Table of band gap and formation energy for crystals of space group C2 that contain nitrogen

The table lists 10 crystals of space group C2 that contain nitrogen with their band gap and formation energy. We calculate all values with LDA in SIESTA.

\begin{tabular}{lrr}
\hline
crystal & band gap (eV) & formation energy (eV/atom) \\
\hline
YScN2 & 0.0 & -2.40 \\
ZrHfTi4N6 & 0.0 & -2.38 \\
TaNbN2 & 0.4 & -1.77 \\
Hf3Ge3N8 & 1.5 & -1.18 \\
Hf2SiGe3N8 & 2.9 & -1.11 \\
TaNbCN & 0.0 & -1.08 \\
HfSi2Ge3N8 & 1.9 & -1.01 \\
SiGe3Sn2N8 & 1.5 & -0.48 \\
AlIn3As2N2 & 0.0 & -0.40 \\
Ga2In8As8PN & 0.0 & -0.20 \\
\hline
\end{tabular}

In this table the band gap and the formation energy show no clear relation. YScN2 shows the lowest formation energy, −2.40 eV/atom. Ga2In8As8PN shows the highest, −0.20 eV/atom.

These calculations do not show whether all of these crystals can be made. Some of them exist only on paper.